The mean nearest-neighbour distance and electron affinity of 13 films with (11-20) faces were computed with LDA. VASP 6.6.1 was used for all runs, and the table shows the results.

| crystal | crystal structure | film | mean nearest-neighbour distance (Å) | electron affinity (eV) |
|---|---|---|---|---|
| In2SbP(11-20) | P3m1 | 8.7 Å | 2.5724 | 4.074 |
| MgSnSeS(11-20) | R3m | 7.8 Å | 2.5132 | 3.678 |
| GaInSbAs(11-20) | R3m | 4.3 Å | 2.4999 | 3.934 |
| Li5Br2Cl3(11-20) | R-3m | 5.4 Å | 2.4558 | 2.129 |
| MgHgS2(11-20) | R3m | 6.1 Å | 2.3984 | 4.287 |
| Ga3SbP2(11-20) | P3m1 | 6.0 Å | 2.3739 | 5.142 |
| Ga2SbP(11-20) | R3m | 4.0 Å | 2.3560 | 3.949 |
| Al3BAs4(11-20) | R3m | 7.7 Å | 2.2770 | 4.533 |
| ScInO3(11-20) | R3c | 8.0 Å | 2.0282 | 4.450 |
| B3SbAsP(11-20) | P3m1 | 6.8 Å | 1.9969 | 5.060 |
| MgGaInO4(11-20) | R3m | 6.6 Å | 1.9316 | 4.521 |
| GaAgO2(11-20) | P3m1 | 7.7 Å | 1.9069 | 5.421 |
| AlInO3(11-20) | R3c | 5.1 Å | 1.8970 | 5.011 |

The largest mean nearest-neighbour distance belongs to In2SbP(11-20), at 2.5724 Å. The smallest belongs to AlInO3(11-20), at 1.8970 Å. Crystals with a larger mean nearest-neighbour distance mostly have a smaller electron affinity. Ga3SbP2(11-20) and MgGaInO4(11-20) break the tendency. With 2.3739 Å, Ga3SbP2(11-20) has a larger mean nearest-neighbour distance than MgGaInO4(11-20), which has 1.9316 Å. Yet the electron affinity of Ga3SbP2(11-20), 5.142 eV, is larger than that of MgGaInO4(11-20), 4.521 eV. In2SbP(11-20) and Li5Br2Cl3(11-20) also break the trend. In2SbP(11-20) has the larger mean nearest-neighbour distance (2.5724 Å against 2.4558 Å), but its electron affinity is larger (4.074 eV against 2.129 eV).